Calculated substitution energy and change in volume per atom for manganese-doped crystals

Using UPET with PET-OMat-S, the substitution energy and change in volume per atom were calculated for 17 manganese-doped crystals. The table shows the results.

```
crystal     crystal structure                                                               defect  substitution energy (eV)  change in volume (%)
TaNb2P3                 P-6m2                                           Mn-doped, cell of 24 atoms                     1.775                -1.542
Ti6Ni16Ge7              Fm-3m                                           Mn-doped, cell of 29 atoms                     1.296                -0.277
FePd3              Cu3Au type                                           Mn-doped, cell of 32 atoms                    -0.642                 0.310
Cu                        fcc                                           Mn-doped, cell of 27 atoms                     0.382                 0.823
CuAgS                    Cmcm  Mn-doped, +1.5% biaxial strain in the (001) plane, cell of 24 atoms                     0.199                 0.957
FeGe                    P2_13                                           Mn-doped, cell of 32 atoms                    -0.134                 0.690
Ti3V2Si3             P6_3/mcm                                           Mn-doped, cell of 32 atoms                     0.263                -1.034
CuS2                     Pa-3                                           Mn-doped, cell of 24 atoms                    -1.397                -1.849
Co2B                   I4/mcm                                           Mn-doped, cell of 24 atoms                    -0.164                 0.554
TiCo3              Cu3Au type                                           Mn-doped, cell of 32 atoms                     1.172                -1.104
KFeSe2                   C2/c                                           Mn-doped, cell of 32 atoms                    -0.504                 0.207
Pt                        fcc                                           Mn-doped, cell of 27 atoms                    -1.724                -0.531
TaNbCo4                 F-43m                                           Mn-doped, cell of 24 atoms                    -0.072                 0.568
CoNi3Si8                Pm-3m                                           Mn-doped, cell of 24 atoms                     0.557                 0.174
Nb                        bcc                                           Mn-doped, cell of 54 atoms                     0.160                -0.732
NbAlNi2               Heusler                                           Mn-doped, cell of 32 atoms                     0.456                -1.113
NiCu2                fluorite                                           Mn-doped, cell of 24 atoms                     0.263                 1.426
```

For these crystals, the change in volume per atom does not follow the substitution energy in any clear way. Looking at the change in volume per atom column, the largest value belongs to Mn-doped NiCu2 (1.426 %) and the smallest to Mn-doped CuS2 (-1.849 %). Each defect is neutral, and its energy is counted for atoms exchanged with the pure elements.